So we have 15 crystals that contain mercury. For each, the table shows the formation energy, band gap, volume per atom and density, calculated with PBEsol+D3. The code was SIESTA 5.4.2.

\begin{tabular}{lrrrrr}
\hline
crystal & structure & formation energy (eV/atom) & band gap (eV) & volume per atom (Å³) & density (g/cm³) \\
\hline
MgHgTeSe & Pmm2 & -0.56 & 0.68 & 30.29 & 5.914 \\
KHgF3 & cubic perovskite & -2.29 & 0.74 & 17.90 & 5.504 \\
CdHg2Se3 & Cm & -0.31 & 0.00 & 28.06 & 7.402 \\
Hg2SeS & P3m1 & -0.22 & 0.00 & 26.88 & 7.912 \\
Cd2HgS3 & I-4m2 & -0.66 & 0.66 & 23.98 & 6.019 \\
Cd2HgSe2S & I-4m2 & -0.47 & 0.25 & 26.57 & 6.410 \\
Zn2HgTe2Se & I-4m2 & -0.22 & 0.37 & 28.14 & 6.546 \\
Hg4Te3S & Pmm2 & -0.13 & 0.00 & 31.29 & 8.075 \\
Cd2HgTe3 & Pm & -0.20 & 0.32 & 33.54 & 6.669 \\
Al3InHg2Te8 & C2 & -0.32 & 0.92 & 31.65 & 6.062 \\
ZnCd4HgTe6 & Pm & -0.22 & 0.60 & 32.53 & 6.301 \\
CdHg2Te3 & Cm & -0.14 & 0.00 & 33.71 & 7.359 \\
LiHgAs & half-Heusler & -0.39 & 0.00 & 20.12 & 7.772 \\
In2HgSe4 & I-4 & -0.50 & 0.49 & 27.28 & 6.489 \\
In2HgTe4 & I-4 & -0.27 & 0.51 & 33.32 & 6.697 \\
\hline
\end{tabular}

Now compare the volume per atom with the formation energy. A larger volume per atom mostly comes with a higher formation energy. The trend isn't perfect. Compare MgHgTeSe with Hg2SeS. Volume per atom: 30.29 Å³ and 26.88 Å³. Formation energy: -0.56 eV/atom and -0.22 eV/atom. So MgHgTeSe has the larger volume per atom, but its formation energy is lower. Put Al3InHg2Te8 and Zn2HgTe2Se side by side as well. Volume per atom: 31.65 Å³ for Al3InHg2Te8, 28.14 Å³ for Zn2HgTe2Se. So Al3InHg2Te8 is the one with the larger volume per atom. Formation energy: -0.32 eV/atom for Al3InHg2Te8, -0.22 eV/atom for Zn2HgTe2Se. Here the formation energy of Al3InHg2Te8 is the lower one.

These results say nothing about whether the crystals can be made. Some of them have only been proposed on paper.